## Calculated formation energy and mean nearest-neighbour distance, crystals that contain arsenic

For 8 crystals that contain arsenic, the formation energy and mean nearest-neighbour distance were calculated with PBE using VASP. The results are tabulated below. The column for mean atomic mass came from the chemical formula alone, not from any calculation.

```
crystal,formation energy (eV/atom),mean atomic mass (u),mean nearest-neighbour distance (Å)
Al8As5P3 (Cm),-0.53,42.7,2.42
Al3InAsP3 (Pmm2),-0.48,45.5,2.43
Ga5AsN4 (Cm),-0.26,48.0,2.03
Al12SbAs9P2 (Pm),-0.47,49.2,2.45
AlGa3As3N (Cm),-0.29,59.4,2.18
Ga6Sb2AsP3 (C2),-0.26,69.1,2.46
Cu4Sn4AsP3 (P-43m),0.28,74.7,2.71
AlGa3Sb2As2 (Fmm2),-0.24,78.7,2.56
```

At the top of the range for mean nearest-neighbour distance stood Cu4Sn4AsP3 with 2.71 Å, and at the bottom stood Ga5AsN4 with 2.03 Å. In most cases, a crystal with a higher mean atomic mass also showed a larger mean nearest-neighbour distance. Against this tendency, the mean nearest-neighbour distance of Ga5AsN4 (2.03 Å) was smaller than that of Al8As5P3 (2.42 Å), even though Ga5AsN4 had the higher mean atomic mass (48.0 u against 42.7 u). For AlGa3As3N and Al3InAsP3 the tendency did not hold either. The mean atomic mass was 59.4 u for AlGa3As3N and 45.5 u for Al3InAsP3, so the mean atomic mass of AlGa3As3N was higher. The mean nearest-neighbour distance was 2.18 Å for AlGa3As3N and 2.43 Å for Al3InAsP3, so the mean nearest-neighbour distance of AlGa3As3N was smaller.